This section records the work function and density of states near the Fermi level calculated for 13 films with (10-10) faces. All values came from PBEsol calculations carried out in Quantum ESPRESSO 7.5.

| crystal | crystal structure | film | work function (eV) | DOS within 0.2 eV of the Fermi level (states/eV per atom) |
|---|---|---|---|---|
| HfRe2(10-10) | P6_3/mmc | 4.5 Å | 4.20 | 1.495 |
| Fe3TeSe2(10-10) | – | 10 Å, Te at the surface | 4.62 | 1.153 |
| NiRuSi(10-10) | P-62m | 17.3 Å | 5.06 | 1.048 |
| Hf2HC(10-10) | R-3m | 3.8 Å | 4.00 | 0.873 |
| LaZnNi(10-10) | P-62m | 12.3 Å | 2.77 | 0.795 |
| CdNiSn2(10-10) | P-3m1 | 3.7 Å | 4.37 | 0.761 |
| FeGe(10-10) | P6/mmm | 5.7 Å | 4.57 | 0.684 |
| Ti3Mo3P2N4(10-10) | – | 7 Å, P at the surface | 5.01 | 0.651 |
| InNi(10-10) | P6/mmm | 16.5 Å | 4.22 | 0.624 |
| NbMoAs2(10-10) | P-3m1 | 14.4 Å | 4.63 | 0.530 |
| Al(10-10) | hcp | 9.8 Å | 4.06 | 0.457 |
| Ta3Nb2N5(10-10) | – | 8 Å, Nb at the surface | 4.08 | 0.417 |
| Ti2InN3(10-10) | P-3m1 | 8.0 Å | 3.75 | 0.294 |

Within this table, the density of states near the Fermi level showed no consistent dependence on the work function. The density of states near the Fermi level ranged from 0.294 states/eV per atom for Ti2InN3(10-10) to 1.495 states/eV per atom for HfRe2(10-10).